The density and mean nearest-neighbour distance of crystals that contain oxygen

The following table contains the density and mean nearest-neighbour distance of 17 crystals that contain oxygen. These values were obtained by calculation with PET-MAD-S 1.6+D3(BJ), run in UPET 0.3.1. The mean atomic mass given in the table was not a result of the calculations but followed from the chemical formula.

| crystal | density (g/cm³) | mean atomic mass (u) | mean nearest-neighbour distance (Å) |
|---|---|---|---|
| TiSnPb2O6 (P4/mmm) | 8.80 | 67.70 | 2.1297 |
| LaTaO4 (Cmc2_1) | 7.88 | 63.98 | 2.0156 |
| LaOF (P4/nmm) | 6.22 | 57.97 | 2.3921 |
| HfSn3O8 (Cmmm) | 7.56 | 55.22 | 2.0570 |
| MgCdW2O8 (P2) | 7.54 | 52.70 | 1.8847 |
| ZrHf2TiO8 (I-4) | 7.96 | 52.01 | 1.9729 |
| LiTaO3 (P4/mbm) | 6.98 | 47.18 | 2.0456 |
| Sr2ZrTiO6 (I4/m) | 5.34 | 41.03 | 2.0982 |
| MgGa2O4 (spinel) | 5.26 | 32.54 | 1.9715 |
| TiGeO4 (P2_1/c) | 5.22 | 30.75 | 1.8897 |
| ZrTi3O8 (C222) | 4.18 | 30.23 | 1.9388 |
| V2MoSiO10 (P-4) | 3.77 | 27.56 | 1.6657 |
| Mg2GeO4 (spinel) | 4.43 | 26.46 | 1.8571 |
| CaV2O6 (Fm-3m) | 3.92 | 26.44 | 1.9322 |
| Li6NbAsO8 (P2) | 4.05 | 21.09 | 1.9113 |
| SiO2 (P1) | 1.97 | 20.03 | 1.6115 |
| LiAlO2 (P4_12_12) | 2.67 | 16.48 | 1.7941 |

A larger mean nearest-neighbour distance was usually found in the crystals whose mean atomic mass was higher. This tendency did not hold for MgCdW2O8 and MgGa2O4. Although MgCdW2O8 had the higher mean atomic mass (52.70 u against 32.54 u), its mean nearest-neighbour distance of 1.8847 Å was smaller than the 1.9715 Å of MgGa2O4.

In the comparison of LaTaO4 with Sr2ZrTiO6, the tendency did not hold either. LaTaO4 reached the higher mean atomic mass of the two (63.98 u versus 41.03 u), yet its mean nearest-neighbour distance (2.0156 Å) was smaller than that of Sr2ZrTiO6 (2.0982 Å). The mean nearest-neighbour distance ranged from 1.6115 Å for SiO2 to 2.3921 Å for LaOF.